Below are the minimum direct gaps of 8 crystals that contain indium. These were computed, not measured. We used r2SCAN+D3(BJ) as run in GPAW 26.7.0. A prior relaxation with PBE+D3(BJ) supplied the crystal structures. No calculation was needed for the mean atomic mass. The formula fixed it.

```
crystal      structure  minimum direct gap (eV)  mean atomic mass (u)
GaInS2          P6_3mc                    1.408                 62.17
Ga7InSe4S4          Cm                    1.532                 65.44
Ga5InSe4S2          Cm                    1.350                 70.29
InAuCl4           C2/m                    1.283                 75.60
InAuCl4           R-3m                    1.940                 75.60
Ga3InSe4          P3m1                    1.002                 79.98
Ga2In6Se5S3         Pm                    0.962                 82.46
GaIn3Se4          P3m1                    0.734                 91.26
```

The largest minimum direct gap belonged to InAuCl4 (R-3m). It came to 1.940 eV. The smallest belonged to GaIn3Se4, at 0.734 eV. A larger minimum direct gap generally went with a lower mean atomic mass. This was a tendency, not a strict rule. InAuCl4 (R-3m) went against this. Its minimum direct gap was larger than that of GaInS2 (1.940 eV against 1.408 eV). Yet its mean atomic mass was higher: 75.60 u against 62.17 u. The 5 crystals that contain selenium had a mean minimum direct gap of 1.116 eV. The others averaged 1.544 eV.